**Films with (100) faces that contain oxygen: minimum direct gap, ionisation energy and electron affinity**

For 11 films with (100) faces that contain oxygen we ran HSE06 calculations in VASP 6.6.1. The table shows the resulting minimum direct gap, ionisation energy and electron affinity. Before running these calculations, we relaxed all structures with PBE.

```
crystal	crystal structure	film	minimum direct gap (eV)	ionisation energy (eV)	electron affinity (eV)
SiGeO4(100)	P-42_1m	8.7 Å	4.684	9.732	5.0
SnO2(100)	rutile	7.2 Å	3.151	9.054	6.2
TiO2(100)	rutile	13.9 Å	3.716	8.604	4.9
SiO2(100)	P4_12_12	10.2 Å	3.793	8.293	4.5
LaVO4(100)	I4_1/amd	11.3 Å	4.585	8.021	3.7
ZrHfO4(100)	I-4m2	8.0 Å	5.898	7.802	2.3
YTaO4(100)	I-4m2	8.0 Å	5.446	7.643	2.6
NbCuO3(100)	C2/m	5.1 Å	3.102	6.919	3.8
SrZrO3(100)	Pnma	11.8 Å	5.145	6.816	1.7
ZrO2(100)	P4_2/nmc	9.1 Å	4.508	6.019	1.7
CaLaAlO4(100)	I4mm	7.5 Å	4.350	5.777	1.5
```

Among these crystals, SiGeO4(100) has the highest ionisation energy (9.732 eV) and CaLaAlO4(100) the lowest (5.777 eV). If you compare pairs of crystals, the one with the larger electron affinity mostly also has the higher ionisation energy.

Compare NbCuO3(100) with ZrHfO4(100): NbCuO3(100) has a larger electron affinity (3.8 eV versus 2.3 eV), and still its ionisation energy of 6.919 eV is lower than the 7.802 eV of ZrHfO4(100). Crystals that contain zirconium (3 of them) have a mean ionisation energy of 6.879 eV, whereas the other crystals average 8.005 eV.